LDA calculations in Quantum ESPRESSO supplied the formation energy, lattice parameter a and lattice parameter b of the 6 crystals of space group Cmm2 that contain oxygen in the following table. Unlike the other quantities, the mean atomic mass requires no calculation beyond the formula.

```json
[
  {"crystal": "Ta2NbMoO8", "formation energy (eV/atom)": -2.8177, "mean atomic mass (u)": 56.6, "a (Å)": 6.8680, "b (Å)": 6.886},
  {"crystal": "TaNbMo2O8", "formation energy (eV/atom)": -2.6401, "mean atomic mass (u)": 49.5, "a (Å)": 6.8669, "b (Å)": 6.880},
  {"crystal": "Ta2NbRuO8", "formation energy (eV/atom)": -2.7259, "mean atomic mass (u)": 57.0, "a (Å)": 6.7645, "b (Å)": 6.781},
  {"crystal": "HfTa2NbO8", "formation energy (eV/atom)": -3.1890, "mean atomic mass (u)": 63.4, "a (Å)": 6.7275, "b (Å)": 6.795},
  {"crystal": "TiTa2NbO8", "formation energy (eV/atom)": -3.1302, "mean atomic mass (u)": 52.6, "a (Å)": 6.6554, "b (Å)": 6.724},
  {"crystal": "NbIrRu2O8", "formation energy (eV/atom)": -1.7534, "mean atomic mass (u)": 51.3, "a (Å)": 6.4038, "b (Å)": 6.534}
]
```

Sorting the table by lattice parameter a shows the lattice parameter b increasing for the most part. An exception is Ta2NbRuO8: its lattice parameter a is larger than that of HfTa2NbO8 (6.7645 Å against 6.7275 Å), yet its lattice parameter b is smaller (6.781 Å against 6.795 Å). Of the crystals in the table, Ta2NbMoO8 has the largest lattice parameter a, at 6.8680 Å, and NbIrRu2O8 the smallest, at 6.4038 Å.